**Results for crystals that contain indium: density and volume per atom**

I computed the density and volume per atom of 8 crystals that contain indium at the PBEsol level with VASP, and the table below summarizes the values. The mean atomic mass in the table is not a result of the calculations but follows directly from the chemical formula.

| crystal | structure | density (g/cm³) | mean atomic mass (u) | volume per atom (Å³) |
|---|---|---|---|---|
| GaInSb2 | Pmn2_1 | 5.638 | 107.02 | 31.516 |
| InBi3N4 | Pmmm | 10.646 | 99.72 | 15.555 |
| AlIn | P4/mmm | 5.552 | 70.90 | 21.206 |
| In3B2As5 | R3m | 5.573 | 74.07 | 22.070 |
| Al2In2Sb3P | P3m1 | 4.783 | 84.98 | 29.501 |
| NaInFe4O8 | F-43m | 5.101 | 34.94 | 11.376 |
| In4AgAu2Sn3 | Amm2 | 9.611 | 131.72 | 22.757 |
| Al2In2AsN3 | P3m1 | 5.322 | 50.07 | 15.623 |

The volume per atom and the mean atomic mass mostly rise together in this table: a larger volume per atom usually goes with a higher mean atomic mass. For AlIn and InBi3N4, the trend is reversed: AlIn has the larger volume per atom of the two (21.206 Å³ and 15.555 Å³), but the mean atomic mass of AlIn (70.90 u) is lower than that of InBi3N4 (99.72 u). The volume per atom ranges from 11.376 Å³ for NaInFe4O8 to 31.516 Å³ for GaInSb2.

These calculations do not show whether all of these crystals can be made. Some of them exist only on paper.